Crystals of space group P-6m2 that contain tellurium: volume per atom and formation energy

Calculations with LDA in SIESTA were carried out for 18 crystals of space group P-6m2 that contain tellurium, and the resulting volume per atom and formation energy are tabulated below.

| crystal | volume per atom (Å³) | formation energy (eV/atom) |
|---|---|---|
| WSnTe4 | 26.858 | 0.067 |
| PtMoTe4 | 24.470 | -0.067 |
| Sn2Te3Se | 28.527 | -0.097 |
| Cu2TeSe | 17.948 | 0.056 |
| NbMo3Te8 | 24.736 | -0.267 |
| NbBiTe4 | 28.301 | -0.142 |
| MoSnTe4 | 26.918 | -0.048 |
| Ga2TeSe | 26.596 | -0.407 |
| TiMo3Te8 | 24.734 | -0.309 |
| TaMo3Te8 | 24.707 | -0.229 |
| VReTe2S2 | 18.792 | -0.445 |
| Mo2Te3Se | 22.945 | -0.357 |
| TiReTe2S2 | 19.864 | -0.608 |
| GaInTe2 | 30.992 | -0.290 |
| VSbTe4 | 26.269 | -0.060 |
| Mn2TeSe | 18.680 | -0.020 |
| GaAuTe2 | 30.616 | 0.247 |
| PtMoTe2Se2 | 21.923 | -0.257 |

- GaInTe2 has the largest volume per atom of the table, 30.992 Å³, and Cu2TeSe the smallest, 17.948 Å³.
- For these crystals, the formation energy shows no clear dependence on the volume per atom.
- Crystals that contain gallium, 3 in number, have a mean volume per atom of 29.401 Å³. For the others the mean is 23.711 Å³.

Compared with measurement, volumes are usually slightly underestimated by LDA, and densities slightly overestimated.